Table of density, formation energy and volume per atom for crystals that contain silicon

This table gives the density, formation energy and volume per atom of 9 crystals that contain silicon, as obtained from PBEsol calculations carried out in the unnamed code. The column with the mean atomic mass contains no calculated values. These follow from the formula of each crystal.

| crystal | structure | density (g/cm³) | formation energy (eV/atom) | volume per atom (Å³) | mean atomic mass (u) |
|---|---|---|---|---|---|
| MgCo6Si2Ge4 | P-6m2 | 7.53 | -0.3945 | 12.3 | 55.74 |
| ZrHf2NbSi4 | Pmmm | 8.10 | -0.5200 | 16.8 | 81.68 |
| HfTi2Co3SiGe2 | Pm | 8.52 | -0.7359 | 13.5 | 69.37 |
| Pt2Ru2SiGe | R3m | 12.56 | -0.3158 | 15.3 | 115.50 |
| TiTaSi3Ge | C222 | 7.40 | -0.5581 | 14.4 | 64.28 |
| Si7Pb3 | R3m | 5.37 | 0.3681 | 25.3 | 81.82 |
| ZrSiO4 | P-4m2 | 5.06 | -2.6608 | 10.0 | 30.55 |
| TaSi2SnC2 | Imm2 | 7.25 | 0.2841 | 14.5 | 63.31 |
| SiGeC | C2/m | 4.39 | 0.3610 | 14.2 | 37.58 |

The volume per atom is largest for Si7Pb3 (25.3 Å³) and smallest for ZrSiO4 (10.0 Å³). In most cases, a larger volume per atom goes together with a higher mean atomic mass. The trend does not hold for TaSi2SnC2 and HfTi2Co3SiGe2. Although TaSi2SnC2 has the larger volume per atom of the two (14.5 Å³ against 13.5 Å³), its mean atomic mass is lower than that of HfTi2Co3SiGe2 (63.31 u against 69.37 u).